The table below lists the volume per atom, basal-plane product of resistivity and mean free path and c-axis Drude plasma energy of 9 crystals that contain carbon, calculated with r2SCAN in the unnamed plane-wave code.

\begin{tabular}{lrrr}
\hline
crystal & volume per atom (Å³) & basal-plane product of resistivity and mean free path (×10⁻¹⁶ Ω m²) & c-axis Drude plasma energy (eV) \\
\hline
Hf2TaC2N (P3m1) & 11.781 & 11.6 & 4.223 \\
HfNbC2 (P4/mmm) & 11.818 & 10.9 & 6.679 \\
Zr2VCN2 (P3m1) & 11.179 & 10.5 & 3.318 \\
Ti2VCN2 (I4/mmm) & 9.334 & 6.2 & 2.608 \\
NbSi2C3 (P3m1) & 11.651 & 15.9 & 2.539 \\
V2GaC (R-3m) & 11.905 & 12.1 & 4.154 \\
WSiC2 (P-4m2) & 11.789 & 7.2 & 5.289 \\
ZrTa2C3 (P-3m1) & 11.681 & 10.6 & 6.283 \\
AlWAsC (P3m1) & 16.006 & 14.0 & 8.717 \\
\hline
\end{tabular}

As a rule, the larger the volume per atom, the higher the c-axis Drude plasma energy, though not without exceptions. An exception is V2GaC: its volume per atom is larger than that of ZrTa2C3 (11.905 Å³ against 11.681 Å³), yet its c-axis Drude plasma energy is lower (4.154 eV against 6.283 eV). Compare HfNbC2 and V2GaC: the volume per atom is almost equal (11.818 Å³ against 11.905 Å³), while the c-axis Drude plasma energy is 6.679 eV against 4.154 eV.